The lattice parameter b, volume per atom and density shown for these 10 crystals of space group Pmmm that contain platinum come from LDA calculations run in SIESTA.

| crystal | b (Å) | volume per atom (Å³) | density (g/cm³) |
|---|---|---|---|
| Pd3Pt3Si2 | 3.8719 | 13.91 | 14.33 |
| Co3PtSi8 | 5.5058 | 13.09 | 6.31 |
| AlAgPtRh | 3.9946 | 14.36 | 12.52 |
| Ag3Pt | 4.0123 | 15.69 | 13.72 |
| FeNiPdPt | 3.7488 | 12.69 | 13.62 |
| Fe2Ni3Pt3 | 3.7142 | 12.25 | 14.79 |
| NiPdPtRu | 3.7380 | 13.09 | 14.63 |
| FeCoNiPt | 3.5714 | 11.56 | 13.24 |
| VPdPt | 3.7392 | 13.70 | 14.24 |
| FeCoPtRh | 3.6913 | 12.34 | 13.88 |

Crystals with a larger volume per atom tend to have a larger lattice parameter b, though not in every case. Compared with Co3PtSi8, Pd3Pt3Si2 has the larger volume per atom (13.91 Å³ against 13.09 Å³) and still the smaller lattice parameter b (3.8719 Å against 5.5058 Å). The 4 crystals that contain iron have a mean volume per atom of 12.21 Å³. The others average 13.97 Å³. The largest volume per atom is found for Ag3Pt and the smallest for FeCoNiPt, with 15.69 Å³ and 11.56 Å³.